The table below lists the mean nearest-neighbour distance, lattice parameter c and density of 13 crystals of the NiAs type. I calculated all values with SCAN in VASP.

<table>
<tr><th>crystal</th><th>mean nearest-neighbour distance (Å)</th><th>c (Å)</th><th>density (g/cm³)</th></tr>
<tr><td>PbTe</td><td>3.2713</td><td>7.902</td><td>8.0</td></tr>
<tr><td>SbS</td><td>2.8877</td><td>7.972</td><td>5.6</td></tr>
<tr><td>CdSe</td><td>2.8522</td><td>6.621</td><td>6.8</td></tr>
<tr><td>PtTe</td><td>2.7758</td><td>5.518</td><td>12.7</td></tr>
<tr><td>PdSn</td><td>2.7309</td><td>5.516</td><td>9.4</td></tr>
<tr><td>MgSe</td><td>2.7306</td><td>6.387</td><td>4.2</td></tr>
<tr><td>BeTe</td><td>2.6745</td><td>5.969</td><td>5.9</td></tr>
<tr><td>NbAs</td><td>2.6400</td><td>7.011</td><td>7.9</td></tr>
<tr><td>CuSn</td><td>2.5886</td><td>4.987</td><td>8.3</td></tr>
<tr><td>NiSn</td><td>2.5514</td><td>5.020</td><td>8.8</td></tr>
<tr><td>NbCu</td><td>2.4533</td><td>4.656</td><td>8.1</td></tr>
<tr><td>VS</td><td>2.3748</td><td>6.076</td><td>5.2</td></tr>
<tr><td>HfN</td><td>2.2497</td><td>5.390</td><td>14.1</td></tr>
</table>

The mean nearest-neighbour distance ranges from 2.2497 Å for HfN up to 3.2713 Å for PbTe. I see a tendency for mean nearest-neighbour distance and lattice parameter c to go up together, with some exceptions. Compare PtTe with NbAs: with mean nearest-neighbour distance values of 2.7758 Å and 2.6400 Å, the mean nearest-neighbour distance of PtTe is larger. Its lattice parameter c, however, is smaller, at 5.518 Å against 7.011 Å.